## Distance to the site's neighbours and substitution energy across fluorine-doped crystals

Here are 14 fluorine-doped crystals with their distance to the site's neighbours and substitution energy. These values come from SevenNet-0 calculations run in SevenNet.

| crystal | crystal structure | defect | mean distance to neighbours (Å) | substitution energy (eV) |
|---|---|---|---|---|
| TiTaCN | R3m | F-doped, cell of 28 atoms | 2.4279 | -1.407 |
| ZrTiCN | R3m | F-doped, cell of 28 atoms | 2.4228 | -1.248 |
| LiInO | P4/mmm | F-doped, cell of 24 atoms | 2.3188 | -1.617 |
| HfNb3O8 | Immm | F-doped, cell of 24 atoms | 2.2855 | 0.255 |
| ZnCdO2 | P3m1 | F-doped, cell of 32 atoms | 2.2642 | -0.839 |
| SrHfO3 | I4/mcm | F-doped, cell of 30 atoms | 2.2483 | 1.032 |
| ZnO | wurtzite | F-doped, cell of 36 atoms | 2.2132 | -0.052 |
| SrTiO3 | I4/mcm | F-doped, cell of 40 atoms | 2.1510 | -0.601 |
| BaSrTi2O6 | P4mm | F-doped, cell of 40 atoms | 2.1461 | -0.704 |
| IrO2 | P4_2/mnm | F-doped, cell of 24 atoms | 2.1378 | -0.355 |
| CaCu2O3 | Pmmn | F-doped, cell of 48 atoms | 2.0556 | -1.002 |
| SnSiO4 | Cmmm | F-doped, cell of 24 atoms | 1.8788 | 0.850 |
| SiO2 | I-42d | F-doped, cell of 24 atoms | 1.8279 | 2.502 |
| Al2P3H3O9 | P6_3/m | F-doped, cell of 34 atoms | 1.7212 | 1.509 |

Looking down the columns, crystals with a higher substitution energy usually show a smaller distance to the site's neighbours. For F-doped HfNb3O8 and F-doped CaCu2O3, the substitution energy is 0.255 eV and -1.002 eV, and the distance to the site's neighbours is 2.2855 Å and 2.0556 Å. Here the crystal with the higher substitution energy has the larger distance to the site's neighbours, against the tendency. Another exception: F-doped SrHfO3 has a higher substitution energy than F-doped IrO2 (1.032 eV against -0.355 eV), but its distance to the site's neighbours is larger, 2.2483 Å compared with 2.1378 Å. These are neutral defects, with energies given for exchange of atoms with the pure elements.